The following table covers 10 point defects in crystals that contain titanium. Their change in volume per atom and gap between filled and empty levels are not measured values but results of r2SCAN calculations that I carried out with the unnamed code.

```
crystal      crystal structure                      defect  change in volume (%)  gap between filled and empty levels (eV)
Zr3TiO8                  P-43m  Hf-doped, cell of 48 atoms                   0.7                                      3.95
BaTiO3                     R3m                      25% Si                   4.1                                      3.30
ZrTiO4                    C2/m   V-doped, cell of 36 atoms                  -0.3                                      1.33
HfTi2Pt4Sb4              I-42m  Zr-doped, cell of 44 atoms                   0.7                                      1.06
ZrTiPb2O6                 P4mm  In-doped, cell of 30 atoms                  -0.1                                      0.88
TiNiO3                     R-3                      25% Cu                   0.3                                      0.00
ZrTi2Pb3O9                Pmm2   N-doped, cell of 30 atoms                   0.0                                      0.00
CaTiO3                    Pnma                      25% Ta                   2.7                                      0.00
Ti2Pt2SiGe               P-4m2  Cu-doped, cell of 48 atoms                  -0.6                                      0.00
SrTiO3                  I4/mcm  Br-doped, cell of 40 atoms                   4.7                                      0.00
```

Sorting the crystals by change in volume per atom does not bring their gaps between filled and empty levels into any recognizable pattern.